### Data for crystals of space group P4_2/mnm: calculated longitudinal speed of sound and lattice parameter c

Listed here are 7 crystals of space group P4_2/mnm with their longitudinal speed of sound and lattice parameter c. These are calculated values, obtained with PBE in VASP 6.6.1, not measurements.

```
crystal  longitudinal speed of sound (km/s)  c (Å)
SiO2                                  11.42  2.693
TiO2                                   9.23  2.968
GeO2                                   7.84  2.908
SnO2                                   6.55  3.243
NiF2                                   5.95  3.094
ZnO                                    5.64  3.287
Li3AgO3                                5.55  3.586
```

Broadly, the lattice parameter c moves against the longitudinal speed of sound: a higher longitudinal speed of sound mostly goes with a smaller lattice parameter c. Compare TiO2 with GeO2: the longitudinal speed of sound of TiO2 is higher (9.23 km/s against 7.84 km/s), while its lattice parameter c is larger (2.968 Å against 2.908 Å). This runs against the tendency.